Crystals of four elements: volume per atom and maximum zone-centre phonon frequency without LO shift

The volume per atom and maximum zone-centre phonon frequency without LO shift in this table were calculated for 12 crystals of four elements with PET-OMAD-S. The calculations were run in UPET 0.3.1.

```
crystal             volume per atom (Å³)  max. phonon at Γ, no LO shift (cm⁻¹)
Cs3LuBr3Cl3 (R3m)                 41.739                                   248
Rb2Cu2TeSe (P4mm)                 26.130                                   148
La2ZnAlAg4 (R-3m)                 21.742                                   241
InCd2AgSe4 (I-42m)                27.720                                   201
Si7Ge4PbC4 (P3m1)                 15.433                                   734
InAg5SnSb (Pmm2)                  19.515                                   144
BeCd2HgSe4 (Pm)                   25.008                                   472
Zr3Hf2VN6 (P3m1)                  11.036                                   649
Al2Ga3AsN4 (R3m)                  13.174                                   732
GaCu2Si2B (P-6m2)                 13.561                                   492
ZrHfTiN3 (Imm2)                   10.876                                   583
ZnHgTeSe (Pmm2)                   28.208                                   186
```

Among these crystals, Cs3LuBr3Cl3 has the largest volume per atom, at 41.739 Å³, and ZrHfTiN3 the smallest, at 10.876 Å³. Where the maximum zone-centre phonon frequency without LO shift is higher, the volume per atom is mostly smaller. Cs3LuBr3Cl3 goes against this trend. Its maximum zone-centre phonon frequency without LO shift is higher than that of InAg5SnSb, 248 cm⁻¹ against 144 cm⁻¹. Yet its volume per atom is larger, 41.739 Å³ against 19.515 Å³. The 3 crystals that contain nitrogen have a mean volume per atom of 11.695 Å³, and the others one of 24.340 Å³.